## Crystals of space group Fd-3m, calculated Drude plasma energy and mean nearest-neighbour distance

For 11 crystals of space group Fd-3m, the Drude plasma energy and mean nearest-neighbour distance were calculated with PBEsol in the unnamed plane-wave code. The values are given below.

| crystal | Drude plasma energy (eV) | mean nearest-neighbour distance (Å) |
|---|---|---|
| LiGa | 2.840 | 2.664 |
| LiAl | 3.060 | 2.736 |
| ScZn | 3.316 | 2.856 |
| NaPd | 4.316 | 2.831 |
| NaAu | 5.342 | 2.929 |
| TiW | 7.208 | 2.731 |
| LiCd | 7.357 | 2.860 |
| WMo | 7.714 | 2.722 |
| LiZn | 7.919 | 2.624 |
| TaW | 8.064 | 2.777 |
| ZnCd | 11.034 | 2.862 |

The largest mean nearest-neighbour distance in the table is found for NaAu (2.929 Å), the smallest for LiZn (2.624 Å). The Drude plasma energy is of no clear help in judging the mean nearest-neighbour distance for these crystals.